This table gives the work function, surface energy, mean nearest-neighbour distance and density of states near the Fermi level of 6 films that contain niobium. Every value was computed with PBE using SIESTA 5.4.2.

| crystal | crystal structure | film | work function (eV) | surface energy (J/m²) | mean nearest-neighbour distance (Å) | DOS within 0.2 eV of the Fermi level (states/eV per atom) |
|---|---|---|---|---|---|---|
| NbWMo(010) | Fmm2 | 6.8 Å | 4.37 | 3.0 | 2.7369 | 1.15 |
| Ta2NbGe6(001) | C222 | 6.8 Å | 4.26 | 1.8 | 2.6572 | 0.93 |
| NbMo2(100) | Fmmm | 8.0 Å | 3.34 | 3.2 | 2.5882 | 1.06 |
| TaNbAsP(010) | Imm2 | 6.8 Å | 4.52 | 2.4 | 2.5291 | 0.64 |
| NbSbF(11-20) | R3m | 6.1 Å | 4.49 | 0.2 | 2.3223 | 0.43 |
| TiTaNbC3(010) | Imm2 | 4.4 Å | 3.34 | 1.8 | 2.1460 | 0.44 |

At 3.2 J/m², the surface energy of NbMo2(100) is the highest listed. NbSbF(11-20) sits at the other end with 0.2 J/m². Across the table, density of states near the Fermi level mostly increases along with surface energy, so a higher surface energy tends to mean a higher density of states near the Fermi level. For NbMo2(100) (surface energy 3.2 J/m², density of states near the Fermi level 1.06 states/eV per atom) and NbWMo(010) (surface energy 3.0 J/m², density of states near the Fermi level 1.15 states/eV per atom), the tendency fails: the higher surface energy belongs to NbMo2(100), yet its density of states near the Fermi level is lower.